# Computed values of defect formation energy and maximum gap near the Fermi level for point defects in crystals that contain zirconium

Calculated values of defect formation energy and maximum gap near the Fermi level are given below for 8 point defects in crystals that contain zirconium. All were obtained with PBEsol using CP2K 2026.2.

| crystal | crystal structure | defect | defect formation energy (eV) | max. gap near the Fermi level (eV) |
|---|---|---|---|---|
| Zr3HfO8 | Pmm2 | Zr vacancy (site 1 of 2), cell of 23 atoms | 17.1 | 3.8 |
| ZrHfO4 | P-4m2 | Zr vacancy, cell of 23 atoms | 16.4 | 3.0 |
| ZrHf2TiO8 | C2/m | Zr-on-Hf antisite, cell of 36 atoms | 0.7 | 2.5 |
| Zr2HfTiO8 | I-42m | O vacancy (4-fold site), cell of 23 atoms | 5.8 | 2.5 |
| Zr3GeO8 | Cmmm | H interstitial, cell of 25 atoms | 0.6 | 2.4 |
| ZrTi3O8 | Cm | O interstitial, cell of 37 atoms | 0.8 | 2.3 |
| ZrHfN2Cl2 | – | N vacancy (next to 3 Hf and 1 Zr), sheet, cell of 23 atoms | 3.8 | 1.2 |
| ZrHfSe4 | – | Hf-on-Zr antisite, sheet, cell of 36 atoms | 0.0 | 0.4 |

The defect formation energy is mostly higher where the maximum gap near the Fermi level is larger. This tendency is not followed by the Zr-on-Hf antisite in ZrHf2TiO8 and the N vacancy in ZrHfN2Cl2. Although the Zr-on-Hf antisite in ZrHf2TiO8 has the larger maximum gap near the Fermi level (2.5 eV against 1.2 eV), its defect formation energy is lower (0.7 eV against 3.8 eV). The defect formation energy ranges from 0.0 eV for the Hf-on-Zr antisite in ZrHfSe4 to 17.1 eV for the Zr vacancy in Zr3HfO8.